This table holds 8 point defects in crystals that contain sulfur. Its columns give the maximum gap near the Fermi level, distance to the site's neighbours and change in volume per atom. All values came from PBE+D3(BJ) calculations in GPAW 26.7.0.

```
crystal  crystal structure                                                               defect  max. gap near the Fermi level (eV)  mean distance to neighbours (Å)  change in volume (%)
SnSeS                 P3m1                   16.7% P, +0.75% biaxial strain in the (0001) plane                                0.25                            2.592                 -5.26
W2SeS3                P3m1                                                              12.5% V                                0.66                            2.364                 -1.02
WSeS                    Cm                                                             12.5% As                                0.74                            2.553                 -0.47
Mo2Se3S               P3m1                                            W-doped, cell of 24 atoms                                0.67                            2.523                  0.09
W2Se3S              Pmn2_1                                                             8.33% Sb                                0.72                            2.747                  0.85
HfS2             CdI2 type                                           La-doped, cell of 27 atoms                                1.13                            2.845                  1.07
MoSeS               P6_3mc  I-doped, +1.5% biaxial strain in the (0001) plane, cell of 24 atoms                                0.37                            2.770                  2.46
WS2               P6_3/mmc                                            I-doped, cell of 24 atoms                                0.53                            2.799                  3.31
```

La-doped HfS2 had the largest maximum gap near the Fermi level in the table, 1.13 eV. SnSeS with 16.7% P had the smallest, 0.25 eV. In these crystals, the distance to the site's neighbours did not follow the maximum gap near the Fermi level in any clear way.